Computed values of formation energy, volume per atom and density for crystals that contain lithium

In the table that follows, 19 crystals that contain lithium are listed together with their formation energy, volume per atom and density, as calculated with PET-OMat-S in UPET. Unlike the other quantities, the mean atomic mass follows from the formula and is not a calculated result.

```json
[
  {"crystal": "Li9Al4", "structure": "P-1", "formation energy (eV/atom)": -0.1583, "volume per atom (Å³)": 16.50, "density (g/cm³)": 1.32, "mean atomic mass (u)": 13.1},
  {"crystal": "Ca2LiMg", "structure": "Heusler", "formation energy (eV/atom)": -0.0286, "volume per atom (Å³)": 31.43, "density (g/cm³)": 1.47, "mean atomic mass (u)": 27.9},
  {"crystal": "Li3La", "structure": "Cu3Au type", "formation energy (eV/atom)": 0.2646, "volume per atom (Å³)": 27.03, "density (g/cm³)": 2.45, "mean atomic mass (u)": 39.9},
  {"crystal": "Li2SbH2Cl", "structure": "Pm", "formation energy (eV/atom)": -0.5861, "volume per atom (Å³)": 19.10, "density (g/cm³)": 2.51, "mean atomic mass (u)": 28.9},
  {"crystal": "BaLiTiH6", "structure": "F-43m", "formation energy (eV/atom)": -0.2157, "volume per atom (Å³)": 13.97, "density (g/cm³)": 2.62, "mean atomic mass (u)": 22.0},
  {"crystal": "Li6IBrCl4", "structure": "Cmmm", "formation energy (eV/atom)": -1.7647, "volume per atom (Å³)": 19.72, "density (g/cm³)": 2.74, "mean atomic mass (u)": 32.5},
  {"crystal": "Li2ZrNiS4", "structure": "P2/m", "formation energy (eV/atom)": -1.1348, "volume per atom (Å³)": 17.22, "density (g/cm³)": 3.52, "mean atomic mass (u)": 36.5},
  {"crystal": "Li5MoAs2N", "structure": "P4/mmm", "formation energy (eV/atom)": -0.5254, "volume per atom (Å³)": 13.47, "density (g/cm³)": 4.03, "mean atomic mass (u)": 32.7},
  {"crystal": "Li2PdI6", "structure": "I4/mmm", "formation energy (eV/atom)": -0.5307, "volume per atom (Å³)": 36.36, "density (g/cm³)": 4.47, "mean atomic mass (u)": 98.0},
  {"crystal": "Li2CeAs2", "structure": "P-3m1", "formation energy (eV/atom)": -0.9876, "volume per atom (Å³)": 21.72, "density (g/cm³)": 4.65, "mean atomic mass (u)": 60.8},
  {"crystal": "Li2CuGe", "structure": "F-43m", "formation energy (eV/atom)": -0.3406, "volume per atom (Å³)": 13.20, "density (g/cm³)": 4.72, "mean atomic mass (u)": 37.5},
  {"crystal": "LiCdAs", "structure": "half-Heusler", "formation energy (eV/atom)": -0.4782, "volume per atom (Å³)": 21.27, "density (g/cm³)": 5.05, "mean atomic mass (u)": 64.8},
  {"crystal": "LiIn", "structure": "CsCl type", "formation energy (eV/atom)": -0.3073, "volume per atom (Å³)": 19.76, "density (g/cm³)": 5.12, "mean atomic mass (u)": 60.9},
  {"crystal": "LiTlSnSb2", "structure": "P-4m2", "formation energy (eV/atom)": -0.0907, "volume per atom (Å³)": 36.42, "density (g/cm³)": 5.23, "mean atomic mass (u)": 114.7},
  {"crystal": "LiSbTe2", "structure": "Imma", "formation energy (eV/atom)": -0.4226, "volume per atom (Å³)": 28.55, "density (g/cm³)": 5.58, "mean atomic mass (u)": 96.0},
  {"crystal": "LiZr2InNi", "structure": "Cmmm", "formation energy (eV/atom)": -0.2126, "volume per atom (Å³)": 18.62, "density (g/cm³)": 6.47, "mean atomic mass (u)": 72.6},
  {"crystal": "LiAu", "structure": "R-3m", "formation energy (eV/atom)": -0.4192, "volume per atom (Å³)": 16.11, "density (g/cm³)": 10.51, "mean atomic mass (u)": 102.0},
  {"crystal": "LiAu3", "structure": "Cu3Au type", "formation energy (eV/atom)": -0.3837, "volume per atom (Å³)": 16.70, "density (g/cm³)": 14.86, "mean atomic mass (u)": 149.5},
  {"crystal": "LiCdAu2Pt4", "structure": "Pmmm", "formation energy (eV/atom)": -0.1832, "volume per atom (Å³)": 16.31, "density (g/cm³)": 16.46, "mean atomic mass (u)": 161.7}
]
```

When the entries are compared, no systematic connection is found between the mean atomic mass and the volume per atom. The volume per atom ranges from 13.20 Å³ for Li2CuGe to 36.42 Å³ for LiTlSnSb2.